In this example we computed the distance to the site's neighbours, change in volume per atom and density of states near the Fermi level of 13 point defects in crystals that contain titanium. Every calculation used r2SCAN+D3(BJ)-ATM and was run in the unnamed code.

| crystal | crystal structure | defect | mean distance to neighbours (Å) | change in volume (%) | DOS within 0.4 eV of the Fermi level (states/eV per atom) |
|---|---|---|---|---|---|
| Ti2N | I4_1/amd | 5% V | 2.01 | −0.807 | 0.474 |
| Ti3Ta3Al2C4 | P3m1 | 16.7% Ag | 2.43 | 0.867 | 0.327 |
| ZrHfTiN3 | P3m1 | 25% Sc | 2.25 | −0.605 | 0.328 |
| TiAu2 | I4/mmm | Pt-doped, cell of 27 atoms | 2.79 | −0.609 | 0.539 |
| TiAl3 | I4/mmm | 12.5% V | 2.76 | −0.897 | 0.361 |
| ZrHfTi2Si8 | Cm | 12.5% Ta | 2.69 | 0.205 | 0.284 |
| ScTi3N4 | R-3m | 16.7% Nb | 2.20 | 1.605 | 0.347 |
| Ti2GaC | P6_3/mmc | N-doped, cell of 32 atoms | 2.09 | −0.679 | 0.347 |
| TiTe2 | CdI2 type | Bi-doped, cell of 27 atoms | 3.01 | 4.189 | 0.418 |
| HfTi4N5 | R-3m | 5% S | 2.38 | 2.619 | 0.383 |
| Ti5C2N3 | C2/m | P-doped, cell of 30 atoms | 2.30 | 3.495 | 0.338 |
| Ti2Pd | I4/mmm | 20% Pt | 2.72 | −0.097 | 0.668 |
| Ti2CN | C2/m | 25% O | 2.19 | 0.358 | 0.350 |

The change in volume per atom was largest for Bi-doped TiTe2 at 4.189 % and smallest for TiAl3 with 12.5% V at −0.897 %. We looked for a trend between the density of states near the Fermi level and the change in volume per atom and did not find one in this table.